Computed distance to the site's neighbours and maximum gap near the Fermi level across point defects in crystals that contain cadmium

For this table we calculated the distance to the site's neighbours and maximum gap near the Fermi level of 17 point defects in crystals that contain cadmium, using r2SCAN as implemented in VASP 6.6.1.

```
crystal     crystal structure                                                                 defect  mean distance to neighbours (Å)  max. gap near the Fermi level (eV)
SrCd2As2                P-3m1                                             Ca-doped, cell of 30 atoms                             3.13                                 0.7
BaCdSbF                P4/nmm                                                                 25% Te                             3.03                                 0.5
CaCd2P2                 P-3m1                                             Sb-doped, cell of 30 atoms                             2.94                                 1.0
RbCdF3       cubic perovskite                                             Sr-doped, cell of 40 atoms                             2.86                                 3.8
CdAs2                  I4_122                                                               6.25% Bi                             2.83                                 0.5
CdS                 rock salt                                             Er-doped, cell of 32 atoms                             2.76                                 0.7
ZnCdTe2                   R3m                                                                 25% Al                             2.71                                 1.2
Cd6SeS5                    Cm                                             In-doped, cell of 36 atoms                             2.60                                 1.4
MgCdTe2                   R3m  As-doped, +0.75% biaxial strain in the (0001) plane, cell of 28 atoms                             2.60                                 1.7
MgCdHg2Se4               Pmm2                                             As-doped, cell of 32 atoms                             2.57                                 0.4
Al2CdSe4               spinel                                                               12.5% As                             2.55                                 1.2
Cd2HgS3                  P3m1                                                               12.5% In                             2.53                                 0.6
CdP2                   Pna2_1                                             Sb-doped, cell of 24 atoms                             2.49                                 1.6
CdGeP2                  I-42d                                             Au-doped, cell of 32 atoms                             2.45                                 1.0
Cd2SeS                   P3m1                                                               6.25% Ga                             2.39                                 0.9
CdHgS2                    R3m                                             Al-doped, cell of 28 atoms                             2.28                                 0.7
Mg3CdF8                  C2/m                                                                6.25% O                             2.08                                 3.0
```

The distance to the site's neighbours does not follow the maximum gap near the Fermi level in any obvious pattern within this set. If you split the table, the 3 crystals that contain magnesium come to a mean distance to the site's neighbours of 2.42 Å, compared with 2.68 Å for the rest. If you sort by distance to the site's neighbours, Ca-doped SrCd2As2 comes out on top with 3.13 Å, while Mg3CdF8 with 6.25% O sits at the bottom with 2.08 Å.